# Density of states near the Fermi level, Fermi velocity and mean nearest-neighbour distance computed for crystals that contain tungsten

We calculate the density of states near the Fermi level, Fermi velocity and mean nearest-neighbour distance of 6 crystals that contain tungsten with vdW-DF3-opt1 in Quantum ESPRESSO 7.5, and the following table reports the results. The mean atomic mass does not come from the calculations. It follows directly from the formula.

```
crystal	structure	DOS within 0.2 eV of the Fermi level (states/eV per atom)	mean Fermi velocity (×10⁵ m/s)	mean atomic mass (u)	mean nearest-neighbour distance (Å)
RuW	Pmma	1.046	3.9	142.5	2.6810
NiW	Pmma	0.750	3.9	121.3	2.5889
VW2	I4/mmm	0.432	7.3	139.5	2.6641
IrW	Pmma	0.629	5.9	188.0	2.7205
CuW	Pmma	0.601	4.7	123.7	2.6170
CoW	Pmma	0.834	4.0	121.4	2.5736
```

- A higher Fermi velocity tends to go with a lower density of states near the Fermi level in this table.
- IrW and CuW depart from the trend. With a Fermi velocity of 5.9 ×10⁵ m/s, IrW exceeds CuW (4.7 ×10⁵ m/s), yet the density of states near the Fermi level of IrW, 0.629 states/eV per atom, is higher than that of CuW, 0.601 states/eV per atom.
- Among these crystals, RuW has the highest density of states near the Fermi level, 1.046 states/eV per atom, and VW2 the lowest, 0.432 states/eV per atom.